Crystals of space group C2/m: refractive index and Grüneisen parameter

Using VASP, the refractive index and Grüneisen parameter were calculated at the PBEsol level for 13 crystals of space group C2/m, and the values are summarised in the following table.

| crystal | long-wavelength refractive index | Grüneisen parameter at 300 K |
|---|---|---|
| NaLi2Rh3O6 | 2.67 | 1.8 |
| Al2Cu3RhO6 | 2.67 | 1.0 |
| Na2LiRh3O6 | 2.63 | 1.8 |
| Ca6AsP2I3 | 2.52 | 1.5 |
| Na3ScIn2S6 | 2.49 | 1.4 |
| ScGa2Cu3O6 | 2.46 | 0.9 |
| AlGa2Cu3O6 | 2.41 | 1.1 |
| Al2InCu3O6 | 2.36 | 0.9 |
| Sc2O3 | 2.17 | 1.2 |
| Ga2O3 | 2.03 | 0.9 |
| CaMg2C3N6 | 1.85 | 1.2 |
| Lu2Si2O7 | 1.82 | 0.3 |
| Al2O3 | 1.79 | 0.9 |

Averaged over the 3 crystals that contain sodium, the Grüneisen parameter is 1.7. For the other crystals the mean is 1.0. Crystals with a larger Grüneisen parameter generally have a higher refractive index as well. The comparison of CaMg2C3N6 with ScGa2Cu3O6 runs counter to this trend. Although CaMg2C3N6 has the larger Grüneisen parameter of the two (1.2 against 0.9), its refractive index is lower (1.85 against 2.46).